Crystals that contain tungsten: shear modulus and longitudinal speed of sound

The table below has 6 crystals that contain tungsten in it. The columns are shear modulus and longitudinal speed of sound. None of it is measured. It all comes from PW91 runs in SIESTA 5.4.2.

\begin{tabular}{lrrr}
\hline
crystal & structure & shear modulus (GPa) & longitudinal speed of sound (km/s) \\
\hline
MgW2 & cubic Laves & 66.9 & 4.7 \\
Li2TiWO6 & R3 & 45.7 & 5.3 \\
WN & wurtzite & 70.0 & 5.4 \\
WN & WC type & 162.0 & 6.1 \\
WN & NiAs type & 229.6 & 6.6 \\
TiWCN & R3m & 167.1 & 7.0 \\
\hline
\end{tabular}

Put the longitudinal speed of sound next to the shear modulus. Mostly, when one goes up, so does the other. Here's an exception. The longitudinal speed of sound of Li2TiWO6, 5.3 km/s, is higher than the 4.7 km/s of MgW2. Even so, the shear modulus of Li2TiWO6 is lower: 45.7 GPa, where MgW2 has 66.9 GPa. Which crystal has the highest shear modulus? That's WN (NiAs type), at 229.6 GPa. The lowest belongs to Li2TiWO6, at 45.7 GPa.